For 10 films that contain ruthenium, the surface energy and mean nearest-neighbour distance were calculated in the chgnet package at the CHGNet 0.3.0 level and are listed below.

| crystal | crystal structure | film | surface energy (J/m²) | mean nearest-neighbour distance (Å) |
|---|---|---|---|---|
| RuWO5(010) | Amm2 | 5.9 Å | 0.52 | 1.90 |
| NbAlRu2(110) | P4/mmm | 4.3 Å | 1.29 | 2.54 |
| TiTaCoRu(110) | P4mm | 6.4 Å | 1.24 | 2.56 |
| AgRu(11-20) | R-3m | 5.4 Å | 0.99 | 2.55 |
| ZrRuN2(11-20) | R-3m | 6.6 Å | 0.36 | 2.05 |
| Y3Ru(100) | Pnma | 10.8 Å | 0.75 | 2.77 |
| RuO2(001) | rutile | 6.2 Å | 1.12 | 1.87 |
| NiRu(11-20) | R-3m | 7.8 Å | 1.81 | 2.49 |
| FeRu(110) | CsCl type | 8.4 Å | 1.08 | 2.48 |
| RuP2(100) | Pnnm | 7.7 Å | 1.12 | 2.21 |

Mean nearest-neighbour distance and surface energy do not appear to be related in any clear way here. The highest surface energy in the table belongs to NiRu(11-20) (1.81 J/m²), the lowest to ZrRuN2(11-20) (0.36 J/m²). For RuWO5(010) and RuO2(001), mean nearest-neighbour distance is almost identical at 1.90 Å and 1.87 Å, whereas surface energy differs clearly, at 0.52 J/m² and 1.12 J/m².